This table contains shear modulus and Poisson's ratio of 8 crystals that contain gold, computed at the LDA level with VASP 6.6.1. Values of mean atomic mass are taken from the formula and were not calculated.

```
crystal                shear modulus (GPa)  mean atomic mass (u)  Poisson's ratio
AuPd (P4/mmm)                         54.3                 151.7           0.3818
ZnAu (CsCl type)                      23.7                 131.2           0.4288
Ni2AuSn (Heusler)                     32.7                 108.3           0.4187
Ag3AuS2 (R32)                          6.8                  97.5           0.4524
AlCuAu (half-Heusler)                  3.8                  95.8           0.4856
Au4S3O3 (C2)                          28.4                  93.2           0.3438
Fe3Au (Cu3Au type)                    84.1                  91.1           0.2865
Li3Au (Fm-3m)                         12.0                  54.4           0.3716
```

In general, the Poisson's ratio is lower where the shear modulus is higher. Not all crystals follow this pattern. For AuPd, the shear modulus is 54.3 GPa and thus higher than the 28.4 GPa of Au4S3O3, while the Poisson's ratio of AuPd (0.3818) is higher than that of Au4S3O3 (0.3438). The Poisson's ratio ranges from 0.2865 for Fe3Au to 0.4856 for AlCuAu.